For 9 crystals of three elements, I calculated the Young's moduli with WC in Quantum ESPRESSO, and the results are in the table below. Only the mean atomic mass is not a result of the calculations, since it follows from the formula.

```
crystal         structure  Young's modulus (GPa)  mean atomic mass (u)
LaRh3B              Pm-3m                    190                    92
NbFeSb       half-Heusler                    223                    90
Y2PN               P4/mmm                    198                    56
ZrFe2Sn           Heusler                    268                    80
KMgF3    cubic perovskite                    114                    24
Sc3SnC              Pm-3m                    206                    53
KAlO2               Fd-3m                     96                    25
NaLiCl2            P4/mmm                     44                    25
VFeSb        half-Heusler                    169                    76
```

There is a tendency for a higher Young's modulus to come with a higher mean atomic mass. Against this, ZrFe2Sn has a higher Young's modulus than LaRh3B (268 GPa against 190 GPa), while its mean atomic mass is lower: 80 u against 92 u. Sc3SnC and VFeSb are another exception: Sc3SnC has the higher Young's modulus (206 GPa against 169 GPa), yet its mean atomic mass is lower than that of VFeSb (53 u against 76 u).